**Calculated volume per atom and density of crystals of space group R-3m**

Calculated values of the volume per atom and density for 9 crystals of space group R-3m are summarized below. The calculations used r2SCAN as implemented in the unnamed plane-wave code. The mean atomic mass needs no calculation, since it follows from the chemical formula alone.

| crystal | volume per atom (Å³) | mean atomic mass (u) | density (g/cm³) |
|---|---|---|---|
| Tl | 29.8 | 204 | 11.4 |
| SrRe | 20.7 | 137 | 11.0 |
| V | 13.7 | 51 | 6.2 |
| TlBr2 | 32.9 | 121 | 6.1 |
| LaH3 | 10.8 | 35 | 5.4 |
| Ti | 17.4 | 48 | 4.6 |
| TiAl | 16.1 | 37 | 3.9 |
| P | 14.5 | 31 | 3.6 |
| C | 9.2 | 12 | 2.2 |

The density ranges from 2.2 g/cm³ for C to 11.4 g/cm³ for Tl. Crystals with a higher density tend to have a higher mean atomic mass as well, although the trend is not strict. An example that departs from the trend is V. Its density of 6.2 g/cm³ lies above the 6.1 g/cm³ of TlBr2, yet its mean atomic mass is lower: 51 u against 121 u.